Tungsten-doped crystals: calculated substitution energy, distance to the site's neighbours and maximum gap near the Fermi level

Listed below are 7 tungsten-doped crystals together with their substitution energy, distance to the site's neighbours and maximum gap near the Fermi level, as calculated with PBEsol in the unnamed plane-wave code.

```
crystal     crystal structure                            defect  substitution energy (eV)  mean distance to neighbours (Å)  max. gap near the Fermi level (eV)
MgSe              zinc blende         W-doped, cell of 54 atoms                     6.383                           2.5401                               1.591
ZnTe              zinc blende         W-doped, cell of 32 atoms                     4.778                           2.6025                               1.095
GaP               zinc blende         W-doped, cell of 32 atoms                     3.057                           2.3259                               0.609
LaVO4                  P2_1/c         W-doped, cell of 24 atoms                     2.545                           1.8207                               3.160
Mo4Te4SeS3                  –  W-doped, sheet, cell of 48 atoms                     0.414                           2.5744                               1.228
BaMoO4                 I4_1/a         W-doped, cell of 24 atoms                    -0.604                           1.7865                               4.092
CaMoO4                 I4_1/a         W-doped, cell of 48 atoms                    -0.650                           1.7916                               3.407
```

As a rule, crystals with a higher substitution energy also tend to have a larger distance to the site's neighbours, though the tendency is not strict. Compare W-doped GaP with W-doped Mo4Te4SeS3. Although W-doped GaP has the higher substitution energy (3.057 eV versus 0.414 eV), its distance to the site's neighbours of 2.3259 Å is smaller than that of W-doped Mo4Te4SeS3, which is 2.5744 Å. The 3 crystals that contain molybdenum have a mean substitution energy of -0.280 eV, the others one of 4.191 eV. The substitution energy is highest for W-doped MgSe (6.383 eV) and lowest for W-doped CaMoO4 (-0.650 eV). Defect energies are for neutral defects, with atoms exchanged with the pure elements.